## Computed Fermi velocity and volume per atom for a set of crystals that contain indium

This entry collects the Fermi velocity and volume per atom of 9 crystals that contain indium. The values are results of PBE calculations performed with Quantum ESPRESSO.

```
crystal               mean Fermi velocity (×10⁵ m/s)  volume per atom (Å³)
InSn (P4/mmm)                                   10.9                 27.95
InS (rock salt)                                  7.5                 22.97
InSi (rock salt)                                12.0                 22.47
In2F (CdI2 type)                                 9.7                 21.79
In2Cu (antifluorite)                            12.4                 21.69
ScInAg2 (Heusler)                                6.1                 19.69
InAuO (P4/mmm)                                   5.2                 18.23
InIr (CsCl type)                                 3.1                 17.27
InCuO2 (P4mm)                                    4.9                 13.15
```

Of the crystals in the table, InSn has the largest volume per atom, at 27.95 Å³, and InCuO2 the smallest, at 13.15 Å³. Crystals with a larger volume per atom tend, on the whole, to have a higher Fermi velocity as well. Compare InS and In2Cu: the volume per atom is larger for InS (22.97 Å³ against 21.69 Å³), whereas the Fermi velocity of InS is lower (7.5 ×10⁵ m/s against 12.4 ×10⁵ m/s). This does not follow the tendency.

As a rule, PBE gives slightly larger volumes than are measured, and therefore slightly lower densities.